Defect formation energy and maximum gap near the Fermi level: sulfur vacancies in crystals that contain sulfur

We calculated the defect formation energy and maximum gap near the Fermi level of 12 sulfur vacancies in crystals that contain sulfur with r2SCAN, using GPAW. The table collects the results.

\begin{tabular}{lrrrr}
\hline
crystal & crystal structure & defect & defect formation energy (eV) & max. gap near the Fermi level (eV) \\
\hline
SnS2 & Fd-3m & S vacancy, cell of 23 atoms & 1.593 & 0.22 \\
Al2S3 & Cc & S vacancy (site 1 of 3), cell of 29 atoms & 3.194 & 3.22 \\
Zn6TeSe3S2 & Pm & S vacancy (site 2 of 2), cell of 23 atoms & 4.097 & 1.34 \\
Hf2Sn2TeS7 & Cm & S vacancy (site 3 of 5), cell of 23 atoms & 1.948 & 0.58 \\
TiP2S6 & Fdd2 & S vacancy (site 2 of 3), cell of 35 atoms & 1.471 & 1.31 \\
Y2ZnS4 & spinel & S vacancy, cell of 27 atoms & 4.361 & 1.17 \\
Sr2SnS4 & Ama2 & S vacancy (3-fold site), cell of 27 atoms & 1.791 & 2.49 \\
ZnCd3Se2S2 & P3m1 & S vacancy (next to 1 Cd and 3 Zn), cell of 31 atoms & 3.196 & 1.40 \\
AlPS4 & I-4 & S vacancy, cell of 29 atoms & 1.882 & 2.71 \\
Cd6SeS5 & Cm & S vacancy (site 2 of 5), cell of 35 atoms & 3.122 & 1.92 \\
Ba2Li2CS & P-6m2 & S vacancy, cell of 23 atoms & 5.149 & 0.36 \\
CoSbS & P2\_13 & S vacancy, cell of 23 atoms & 3.337 & 0.32 \\
\hline
\end{tabular}

The defect formation energy ranges from 1.471 eV for the S vacancy in TiP2S6 up to 5.149 eV for the S vacancy in Ba2Li2CS. Sorting by defect formation energy does not bring the maximum gap near the Fermi level into any clear order. The S vacancy in Al2S3 and the S vacancy in ZnCd3Se2S2 have nearly the same defect formation energy, 3.194 eV and 3.196 eV, but clearly different maximum gaps near the Fermi level: 3.22 eV against 1.40 eV. These are neutral defects. Atoms removed or added are exchanged with the pure elements.